**On the volume per atom and density of crystals that contain ruthenium**

Using VASP with N12, we computed volume per atom and density for 10 crystals that contain ruthenium. The values follow. Only the mean atomic mass is not a calculated quantity, as it is set by the formula.

```
crystal      structure  volume per atom (Å³)  density (g/cm³)  mean atomic mass (u)
PdRu             P-3m1                  14.1             12.2                103.75
PdRu           WC type                  14.0             12.3                103.75
PdRu             P-6m2                  14.1             12.2                103.75
Ga3Ru         P4_2/mnm                  17.2              7.5                 77.56
Al5CoRu4        P4/mmm                  12.8              7.8                 59.81
Sc3Al3Ga2Ru      P-62m                  17.2              4.9                 50.70
Ba2LiRuO6        Fm-3m                  12.8              6.2                 47.87
SrRu2O6          P-31m                  13.5              5.3                 42.86
Sr2LiRuO6         I4/m                  11.7              5.4                 37.92
Ca2LiRuO6         I4/m                  10.9              4.3                 28.42
```

A higher mean atomic mass mostly goes with a higher density. An exception: Sc3Al3Ga2Ru has the higher mean atomic mass (50.70 u against 37.92 u for Sr2LiRuO6) but a lower density (4.9 g/cm³ against 5.4 g/cm³). The volume per atom explains why Sc3Al3Ga2Ru is less dense than Sr2LiRuO6 despite its heavier atoms: 17.2 Å³ for Sc3Al3Ga2Ru against 11.7 Å³ for Sr2LiRuO6.